SIESTA 5.4.2 calculations at the LDA+U level supplied the band gaps of the 6 crystals that contain oxygen collected here. The structures themselves come from an earlier relaxation with r2SCAN. One column stands apart: the mean atomic mass follows from the composition, not from the calculations.

| crystal | structure | mean atomic mass (u) | band gap (eV) |
|---|---|---|---|
| MgHf2O5 | Cmcm | 57.66 | 4.8 |
| NbVBi2O8 | I-4m2 | 57.48 | 2.8 |
| BaTiO3 | I4/m | 46.64 | 2.6 |
| AlCuSO | P2/m | 34.65 | 0.8 |
| SrCaTi2O6 | I-42m | 31.94 | 2.4 |
| NaCoO2 | R-3m | 28.48 | 1.9 |

As a rule, though not without exceptions, the band gap is larger where the mean atomic mass is higher. One pair that goes against it is AlCuSO and SrCaTi2O6. Although AlCuSO has the higher mean atomic mass, 34.65 u compared with 31.94 u, its band gap of 0.8 eV is smaller than the 2.4 eV of SrCaTi2O6.